# Crystals that contain magnesium: band gap and mean nearest-neighbour distance

For 9 crystals that contain magnesium, the band gap and mean nearest-neighbour distance are given in the following table. The values were obtained from calculations with SG4 in VASP.

| crystal | band gap (eV) | mean nearest-neighbour distance (Å) |
|---|---|---|
| Mg2Al3GaO8 (R-3m) | 4.411 | 1.9315 |
| MgTe (zinc blende) | 2.345 | 2.7845 |
| Mg3HgTe4 (P-43m) | 1.181 | 2.7876 |
| MgTe (NiAs type) | 0.780 | 2.9440 |
| MgHgTe2 (P-4m2) | 0.625 | 2.7926 |
| MgGeSbAs (P-4) | 0.433 | 2.5526 |
| Mg5ZnTe6 (P-31m) | 0.000 | 2.9045 |
| MgCdTe2 (P-6m2) | 0.000 | 2.9705 |
| MgCdTe2 (P-3m1) | 0.000 | 2.9670 |

As a rule, crystals with a larger band gap are seen to have a smaller mean nearest-neighbour distance, although there are exceptions. Not all crystals follow the trend, as Mg3HgTe4 and MgGeSbAs show. The band gap is larger for Mg3HgTe4 (1.181 eV versus 0.433 eV), but the mean nearest-neighbour distance of Mg3HgTe4, 2.7876 Å, is larger than that of MgGeSbAs, 2.5526 Å.